### Crystals that contain tantalum: band gap and effective hole mass

For 9 crystals that contain tantalum, the band gap and effective hole mass were computed with PBE, using CP2K 2026.2. The results are given in the table. Keep in mind that the mean atomic mass is taken from the formula and is not an outcome of the calculations.

```
crystal            structure  band gap (eV)  hole mass (mₑ)  mean atomic mass (u)
LuScTa2O8                 C2          3.809            2.15                  59.2
LiTaNbHO6                 R3          2.936            1.78                  37.8
TaInSi2O8              I-4m2          3.486            2.42                  40.0
TaCuN2                  R-3m          0.733            0.37                  68.1
ScTa2FeO8               Imm2          0.859            1.05                  49.2
TaFeSb          half-Heusler          0.863            0.97                 119.5
Ta3SbO10                  Pm          1.022            2.14                  58.9
LuYTa2O8                  C2          4.022            1.89                  62.8
Li4TaNb3Ge4O20            Pm          3.431            2.46                  34.3
```

The band gap and the effective hole mass tend to go together in this table: a larger band gap usually comes with a larger effective hole mass. LuYTa2O8 and Li4TaNb3Ge4O20 go against this trend. LuYTa2O8 has the larger band gap of the two (4.022 eV against 3.431 eV), yet its effective hole mass (1.89 mₑ) is smaller than that of Li4TaNb3Ge4O20 (2.46 mₑ). Looking at the effective hole mass column, the largest value is 2.46 mₑ for Li4TaNb3Ge4O20 and the smallest is 0.37 mₑ for TaCuN2.

Whether all of these crystals can be made is not something these calculations show, and some of them exist only on paper.